Calculations with PBE in FLEUR supplied the net spin moment per atom and density of states near the Fermi level of the 13 crystals of four elements shown in the table. The crystal structures were relaxed beforehand with PBEsol. The mean atomic mass is determined by the formula and is independent of the calculations.

| crystal | structure | mean atomic mass (u) | net moment per atom (μB) | DOS within 0.2 eV of the Fermi level (states/eV per atom) |
|---|---|---|---|---|
| Sr2CrAgO4 | P4/mmm | 49.9 | 0.483 | 0.231 |
| Mn3GaCo3Ge | P4mm | 60.5 | 1.201 | 0.817 |
| MnInNiPt | F-43m | 105.9 | 1.056 | 0.590 |
| FeCo3Ni3Pt | P-4m2 | 75.5 | 1.244 | 0.986 |
| Fe2Ni2PdPt3 | Pmmm | 115.1 | 1.166 | 0.843 |
| MnFeNi5Pd | P4/mmm | 63.8 | 1.231 | 0.667 |
| AlCoNiRu | F-43m | 61.4 | 0.484 | 0.954 |
| Mn4FeNiB4 | C2/m | 37.8 | 0.770 | 0.863 |
| Fe2CoNiB2 | Cm | 41.8 | 0.867 | 0.909 |
| NiIrRuGe | P4mm | 106.2 | 0.376 | 0.960 |
| CrCdTeS | P3m1 | 81.0 | 0.862 | 0.555 |
| Ti2Fe4PbC | R-3m | 67.3 | 0.404 | 0.912 |
| ZrVIrSi2 | I-4m2 | 78.1 | 0.425 | 0.632 |

The net spin moment per atom does not follow the density of states near the Fermi level in any evident manner here. Averaged over the 3 crystals that contain platinum, the net spin moment per atom is 1.155 μB, compared with 0.710 μB for the remaining entries. Of all entries, the largest net spin moment per atom belongs to FeCo3Ni3Pt (1.244 μB) and the smallest net spin moment per atom to NiIrRuGe (0.376 μB). Although their density of states near the Fermi level is almost equal (0.909 states/eV per atom for Fe2CoNiB2, 0.912 states/eV per atom for Ti2Fe4PbC), the two crystals differ markedly in net spin moment per atom, with 0.867 μB and 0.404 μB.